The table holds 8 crystals of space group Fm-3m that contain bromine. It lists their effective hole mass and formation energy. GPAW was used to compute these with r2SCAN. The column for mean atomic mass needs no calculation. It follows directly from the formula.

```
crystal     hole mass (mₑ)  mean atomic mass (u)  formation energy (eV/atom)
Tl3SbBr6              0.10                   121                     -0.8761
YAg3Br6               0.65                    89                     -0.8935
Li2AgSbBr6            0.31                    72                     -0.8946
Na2AgSbBr6            0.32                    76                     -1.0397
K2AgSbBr6             0.33                    79                     -1.2520
Rb2AgSbBr6            0.34                    88                     -1.3047
Cs2AgSbBr6            0.36                    97                     -1.3651
Cs2SnPbBr6            0.11                   107                     -1.5373
```

YAg3Br6 has the largest effective hole mass in the table, at 0.65 mₑ. Tl3SbBr6 has the smallest, at 0.10 mₑ. No clear link between the mean atomic mass and the effective hole mass appears in this table.

Only one element differs along Li2AgSbBr6 0.31 mₑ, Na2AgSbBr6 0.32 mₑ, K2AgSbBr6 0.33 mₑ, Rb2AgSbBr6 0.34 mₑ, Cs2AgSbBr6 0.36 mₑ. It moves down the periodic table within its group. The effective hole mass goes up each time. YAg3Br6 and Rb2AgSbBr6 have nearly the same mean atomic mass, 89 u and 88 u. Their effective hole mass differs clearly, 0.65 mₑ against 0.34 mₑ.